# Results for point defects in crystals that contain silicon, substitution energy and change in volume per atom

With PBEsol in VASP, the substitution energy and change in volume per atom were calculated for 8 point defects in crystals that contain silicon. The results are listed in the table.

```
crystal   crystal structure                      defect  substitution energy (eV)  change in volume (%)
Si7Ge                   R3m   N-doped, cell of 32 atoms                       1.1                -4.072
Co3IrSi4                 R3  Fe-doped, cell of 32 atoms                       0.0                -1.547
Pt2SiGe              Pmn2_1  Ga-doped, cell of 32 atoms                      -0.7                -0.345
NiSiAs         half-Heusler  Ga-doped, cell of 24 atoms                      -0.3                 0.325
NiSi2              fluorite  Ge-doped, cell of 24 atoms                       0.5                 0.928
Si                  diamond  In-doped, cell of 54 atoms                       1.4                 1.032
Si3Sn3N8                 C2  Ga-doped, cell of 28 atoms                       2.2                 1.321
Cr3Si                 Pm-3n  Sn-doped, cell of 32 atoms                       2.8                 2.436
```

Of all entries, the substitution energy of Sn-doped Cr3Si is highest (2.8 eV). That of Ga-doped Pt2SiGe is lowest (-0.7 eV). A tendency is seen between substitution energy and change in volume per atom. Where the substitution energy is higher, the change in volume per atom is mostly larger too. Against this tendency, the change in volume per atom of N-doped Si7Ge (-4.072 %) is smaller than that of Ga-doped NiSiAs (0.325 %), although N-doped Si7Ge has a higher substitution energy (1.1 eV against -0.3 eV).